Density and degree of spin polarisation near the Fermi level of crystals of three elements

This table holds density and degree of spin polarisation near the Fermi level for 18 crystals of three elements. The values come from PBE calculations run in GPAW.

| crystal | density (g/cm³) | degree of spin polarisation (%) |
|---|---|---|
| LiVS2 (P-3m1) | 3.177 | 97 |
| TiAl4Mo (F222) | 4.346 | 4 |
| Y2Al3Fe (R-3m) | 4.512 | 25 |
| TiFeH2 (Pmma) | 5.605 | 15 |
| LaMnSi (P4/nmm) | 5.867 | 62 |
| Sc3Mn3Sn2 (P-6m2) | 5.881 | 34 |
| Nb3Mn3Al2 (R3m) | 7.005 | 10 |
| Zr3Mn3Sn2 (P-6m2) | 7.293 | 13 |
| Co4CuPd (P4/mmm) | 7.497 | 78 |
| TaMoO4 (Cmmm) | 7.855 | 65 |
| TiFe2Mo (P4/mmm) | 7.974 | 46 |
| CeLuSn6 (P4/mmm) | 8.201 | 36 |
| MnPdGe (P-62m) | 8.624 | 35 |
| Fe3Co2Pd (P4/mmm) | 8.757 | 56 |
| CoNiSn2 (P4/mmm) | 9.244 | 41 |
| CoPdGe (P3m1) | 9.372 | 33 |
| MnAuSn (half-Heusler) | 9.525 | 38 |
| Zr3Hf4Mn (Pmm2) | 9.947 | 10 |

For these crystals, the degree of spin polarisation near the Fermi level and the density show no evident connection. The 3 crystals that contain aluminium have a mean degree of spin polarisation near the Fermi level of 13 %. The others average 44 %. LiVS2 tops the table in degree of spin polarisation near the Fermi level with 97 %, while TiAl4Mo comes last with 4 %.

With PBE, volumes tend to come out slightly too large, which makes the densities slightly too low.